Computed defect formation energy and maximum shift of a host atom of point defects in crystals that contain rhodium

Calculated values of defect formation energy and maximum shift of a host atom follow for 9 point defects in crystals that contain rhodium. Method: MACE-MPA-0. Program: MACE 0.3.16.

```
crystal	crystal structure	defect	defect formation energy (eV)	max. shift of a host atom (Å)
Al2RhRu	P4/mmm	Rh-on-Ru antisite, cell of 32 atoms	-0.859	0.02
Al2Rh	P4/mmm	Rh interstitial, cell of 25 atoms	-0.108	0.05
Pd2Rh	CdI2 type	Rh-on-Pd antisite, cell of 27 atoms	-0.036	0.02
Pt6RhIr	P-6m2	Pt vacancy (site 1 of 2), cell of 23 atoms	0.863	0.18
Pt5Rh3	I4/mmm	O interstitial, cell of 33 atoms	1.377	0.29
Ga2RhRu	Heusler	Rh vacancy, cell of 31 atoms	1.710	0.06
Al4NiRhRu2	Pmm2	Rh vacancy, cell of 31 atoms	2.296	0.08
RhB	NiAs type	Rh-on-B antisite, cell of 32 atoms	4.562	0.26
Rh	fcc	Rh interstitial, cell of 28 atoms	7.641	0.38
```

In most cases, a larger maximum shift of a host atom goes with a higher defect formation energy. The Pt vacancy in Pt6RhIr and the Rh vacancy in Ga2RhRu do not fit. With 0.18 Å against 0.06 Å, the Pt vacancy in Pt6RhIr has the larger maximum shift of a host atom. Its defect formation energy, 0.863 eV, is nonetheless lower than that of the Rh vacancy in Ga2RhRu, 1.710 eV.

The O interstitial in Pt5Rh3 and the Rh vacancy in Al4NiRhRu2 are another exception. The O interstitial in Pt5Rh3 has the larger maximum shift of a host atom (0.29 Å against 0.08 Å), but its defect formation energy is lower (1.377 eV against 2.296 eV). Mean maximum shift of a host atom: 0.05 Å for the 3 crystals that contain aluminium, 0.20 Å for the rest.

Note on defects: neutral charge, with atoms exchanged with the pure elements.